LDA calculations in GPAW gave the band gaps listed here for 9 crystals of three elements. Structures come from an earlier relaxation with r2SCAN+D3(BJ). The mean atomic mass column is derived from the formula, not computed.

| crystal | band gap (eV) | mean atomic mass (u) |
|---|---|---|
| Hf2TiS6 (P-3m1) | 0.368 | 66 |
| Pt2TeSe3 (P-3m1) | 0.000 | 126 |
| HfTiTe6 (Pm) | 0.000 | 124 |
| GeSeS (Pc) | 1.397 | 61 |
| MoSeS (P-6m2) | 0.558 | 69 |
| ZrSnSe4 (P2/m) | 0.000 | 88 |
| ZrSeS (P-3m1) | 0.175 | 67 |
| HfPtS4 (P2/m) | 0.637 | 84 |
| TiMoSe4 (P-6m2) | 0.000 | 77 |

Crystals with a larger band gap mostly have a lower mean atomic mass. HfPtS4 goes against this: its band gap is larger than that of ZrSeS (0.637 eV against 0.175 eV), yet its mean atomic mass is higher (84 u against 67 u). Averaged over the 5 crystals that contain sulfur, the band gap is 0.627 eV. For the others it is 0.000 eV.